Maximum zone-centre phonon frequency without LO shift, lattice parameter a and density for a set of crystals of the CsCl type

For 19 crystals of the CsCl type, we calculated the maximum zone-centre phonon frequency without LO shift, lattice parameter a and density with LDA in VASP 6.6.1, and the results are collected in the table below. From the formula alone, the mean atomic mass is fixed, so it is not a computed result.

```
crystal	mean atomic mass (u)	max. phonon at Γ, no LO shift (cm⁻¹)	a (Å)	density (g/cm³)
CaHg	120.33	141.41	3.66	8.14
TaRu	141.01	143.62	3.12	15.37
MgHg	112.45	170.49	3.39	9.55
InRh	108.86	183.91	3.17	11.39
LaBe	73.96	313.17	3.51	5.66
LaMg	81.61	207.83	3.86	4.72
LaHg	169.75	83.67	3.80	10.27
ZnAg	86.62	169.39	3.08	9.84
LuMg	99.64	233.20	3.62	6.96
OsSi	109.16	246.36	2.93	14.38
IrSi	110.15	190.71	2.97	13.93
CoRh	80.92	231.93	2.88	11.25
ZnPd	85.90	206.91	2.99	10.69
HfCu	121.02	150.50	3.16	12.75
YCu	76.23	150.09	3.39	6.51
ErCd	139.83	118.70	3.64	9.62
MnRh	78.92	239.55	2.95	10.17
NaI	74.95	64.26	3.92	4.15
NbV	71.92	247.04	3.11	7.94
```

There is a clear tendency for the lattice parameter a to be smaller in crystals whose density is higher. Exceptions do occur. LaHg has a higher density than NbV (10.27 g/cm³ against 7.94 g/cm³), yet its lattice parameter a is larger (3.80 Å against 3.11 Å). Although their densities are almost equal, 10.27 g/cm³ for LaHg and 10.17 g/cm³ for MnRh, the lattice parameters a differ markedly: 3.80 Å against 2.95 Å.